**Results for crystals with the rock-salt structure: Young's modulus, transverse speed of sound, Poisson's ratio and lattice parameter a**

Below are 9 crystals with the rock-salt structure. For each, the Young's modulus, transverse speed of sound, Poisson's ratio and lattice parameter a were calculated. The calculations used SevenNet-l3i5 in SevenNet 0.13.0.

| crystal | Young's modulus (GPa) | transverse speed of sound (km/s) | Poisson's ratio | a (Å) |
|---|---|---|---|---|
| VN | 116.2 | 2.56 | 0.4406 | 4.1250 |
| LaN | 123.3 | 2.60 | 0.3381 | 5.3073 |
| InSe | 45.8 | 1.67 | 0.3375 | 5.9356 |
| HfN | 307.2 | 2.93 | 0.3027 | 4.5371 |
| InN | 213.8 | 3.22 | 0.2680 | 4.7107 |
| SiC | 467.1 | 6.85 | 0.2437 | 4.0514 |
| ZrC | 367.5 | 4.80 | 0.2263 | 4.7238 |
| ScN | 341.6 | 5.74 | 0.2145 | 4.5107 |
| TiC | 402.7 | 5.85 | 0.2038 | 4.3351 |

The transverse speed of sound tends to follow the Young's modulus. It is mostly higher where the Young's modulus is higher. HfN is an exception. Its Young's modulus is higher than that of InN, 307.2 GPa against 213.8 GPa. Yet its transverse speed of sound is lower, 2.93 km/s against 3.22 km/s.

For SiC, the Young's modulus is 467.1 GPa. No other crystal here reaches that. At the other end stands InSe, with 45.8 GPa. Averaged over the 3 crystals that contain carbon, the Young's modulus is 412.4 GPa. Averaged over the others, it is 191.3 GPa.